### Calculated maximum shift of a host atom and defect formation energy of point defects in crystals that contain indium

This page collects calculated maximum shift of a host atom and defect formation energy for 10 point defects in crystals that contain indium. The calculations were carried out in UPET at the PET-OMat-S level.

```json
[
  {"crystal": "In2PN", "crystal structure": "R3m", "defect": "In vacancy (next to 1 N), cell of 27 atoms", "max. shift of a host atom (Å)": 1.52, "defect formation energy (eV)": 1.872},
  {"crystal": "AlIn4As5", "crystal structure": "R3m", "defect": "As vacancy (site 1 of 5), cell of 29 atoms", "max. shift of a host atom (Å)": 0.86, "defect formation energy (eV)": 3.105},
  {"crystal": "AlIn5N6", "crystal structure": "P3m1", "defect": "Al interstitial, cell of 37 atoms", "max. shift of a host atom (Å)": 0.65, "defect formation energy (eV)": 2.150},
  {"crystal": "GaInN2", "crystal structure": "Cm", "defect": "Ga vacancy (site 1 of 3), cell of 35 atoms", "max. shift of a host atom (Å)": 0.35, "defect formation energy (eV)": 6.858},
  {"crystal": "GaIn3Cu4O8", "crystal structure": "P-3m1", "defect": "In vacancy (site 2 of 2), cell of 47 atoms", "max. shift of a host atom (Å)": 0.27, "defect formation energy (eV)": 5.828},
  {"crystal": "In2AsP", "crystal structure": "P-4m2", "defect": "As vacancy, cell of 31 atoms", "max. shift of a host atom (Å)": 0.20, "defect formation energy (eV)": 2.144},
  {"crystal": "In4SeS5", "crystal structure": "C2", "defect": "Se-on-S antisite (site 1 of 3), cell of 40 atoms", "max. shift of a host atom (Å)": 0.12, "defect formation energy (eV)": 0.167},
  {"crystal": "Al2Ga3InP6", "crystal structure": "P-4m2", "defect": "Al vacancy, cell of 23 atoms", "max. shift of a host atom (Å)": 0.09, "defect formation energy (eV)": 4.703},
  {"crystal": "InAg3", "crystal structure": "P-3m1", "defect": "Ag vacancy (next to 12 Ag), cell of 35 atoms", "max. shift of a host atom (Å)": 0.06, "defect formation energy (eV)": 0.802},
  {"crystal": "Ga5InN6", "crystal structure": "Cm", "defect": "N vacancy (site 2 of 6), cell of 35 atoms", "max. shift of a host atom (Å)": 0.03, "defect formation energy (eV)": 2.842}
]
```

The maximum shift of a host atom cannot be told from the defect formation energy here, since no clear relation between the two is found. The maximum shift of a host atom of the In vacancy in In2PN, 1.52 Å, is the largest value in the table. At the other end, 0.03 Å is obtained for the N vacancy in Ga5InN6. In the defect energies, the defects are neutral and the atoms are exchanged with the pure elements.